Below are effective hole mass, mean nearest-neighbour distance and minimum direct gap of 6 crystals of space group Pmm2 that contain nitrogen. The values come from PBE calculations run in VASP.

<table>
<tr><th>crystal</th><th>hole mass (mₑ)</th><th>mean nearest-neighbour distance (Å)</th><th>minimum direct gap (eV)</th></tr>
<tr><td>Y2AlGaN4</td><td>0.5</td><td>2.043</td><td>1.288</td></tr>
<tr><td>YScAl2N4</td><td>0.4</td><td>2.112</td><td>0.963</td></tr>
<tr><td>YSc3Al2N6</td><td>0.4</td><td>2.154</td><td>0.533</td></tr>
<tr><td>YSc3Ga2N6</td><td>0.4</td><td>2.206</td><td>0.882</td></tr>
<tr><td>Al3Ga3P5N</td><td>0.3</td><td>2.301</td><td>1.151</td></tr>
<tr><td>Al3Ga3As5N</td><td>0.1</td><td>2.381</td><td>0.537</td></tr>
</table>

In most pairs of crystals, the one with the larger effective hole mass has the smaller mean nearest-neighbour distance. These calculations do not show whether every one of these crystals can be made. Some exist only on paper.